The values in the table are the minimum optical phonon frequency and electronic permittivity of 15 crystals that contain sulfur, each calculated with LDA in VASP 6.6.1.

| crystal | structure | min. optical phonon at Γ (cm⁻¹) | electronic relative permittivity |
|---|---|---|---|
| Al2CS | P3m1 | 145.82 | 7.198 |
| K2S | antifluorite | 133.74 | 3.242 |
| Mg3SeS2 | P-3m1 | 115.27 | 5.888 |
| Li2SO3 | Cc | 105.99 | 2.933 |
| SrLi2GeS4 | I-42m | 105.74 | 5.329 |
| Rb2S | antifluorite | 86.09 | 3.382 |
| Ga2S3 | Imm2 | 79.62 | 6.564 |
| Zr2SN2 | P6_3/mmc | 76.65 | 9.824 |
| ZrTiPb2S2O4 | I4mm | 68.69 | 8.213 |
| Mg2TeS | P3m1 | 60.30 | 5.080 |
| SnS2 | I-42d | 59.91 | 6.964 |
| Zn2SeS | P3m1 | 59.48 | 6.655 |
| Mg3ZnS4 | P3m1 | 52.94 | 4.612 |
| Na3PS4 | P-42_1c | 19.36 | 4.558 |
| CaZnSeS | P3m1 | -30.83 | 5.408 |

Across these crystals, the minimum optical phonon frequency and the electronic permittivity appeared to vary independently. Among these crystals, Al2CS had the highest minimum optical phonon frequency, at 145.82 cm⁻¹, and CaZnSeS the lowest, at -30.83 cm⁻¹.

In the table of phonon frequencies, a negative value stood for an imaginary frequency, which meant that the structure was not stable in this form.